This table holds calculated values for 7 crystals of space group C222. It gives their lattice parameter c, formation energy, band gap and effective electron mass. vdW-DF-C09 in SIESTA was used.

<table>
<tr><th>crystal</th><th>c (Å)</th><th>formation energy (eV/atom)</th><th>band gap (eV)</th><th>electron mass (mₑ)</th></tr>
<tr><td>ZrGe2SnO8</td><td>5.5106</td><td>−2.1602</td><td>1.63</td><td>0.4</td></tr>
<tr><td>Al4Cu2AsPSe4</td><td>5.5889</td><td>−0.5480</td><td>0.89</td><td>0.2</td></tr>
<tr><td>Ga6SbAsP4</td><td>5.6387</td><td>−0.2888</td><td>0.71</td><td>0.1</td></tr>
<tr><td>Zn3Te2Se</td><td>5.9174</td><td>−0.3656</td><td>1.22</td><td>0.1</td></tr>
<tr><td>Ti2GeO6</td><td>6.1888</td><td>−2.6624</td><td>3.76</td><td>3.0</td></tr>
<tr><td>Hf2GeO6</td><td>6.5159</td><td>−2.7749</td><td>4.35</td><td>0.6</td></tr>
<tr><td>Zr2GeO6</td><td>6.5580</td><td>−2.7260</td><td>4.44</td><td>0.7</td></tr>
</table>

The formation energy ranges from −2.7749 eV/atom for Hf2GeO6 to −0.2888 eV/atom for Ga6SbAsP4. The formation energy and the band gap tend to move in opposite directions. A higher formation energy mostly goes with a smaller band gap. Compare Zn3Te2Se and Al4Cu2AsPSe4. Zn3Te2Se has a higher formation energy, −0.3656 eV/atom against −0.5480 eV/atom. Yet its band gap is larger, 1.22 eV against 0.89 eV. Consider Ti2GeO6 −2.6624 eV/atom, Zr2GeO6 −2.7260 eV/atom, Hf2GeO6 −2.7749 eV/atom. One element goes down a group from each crystal to the next. The formation energy falls every time.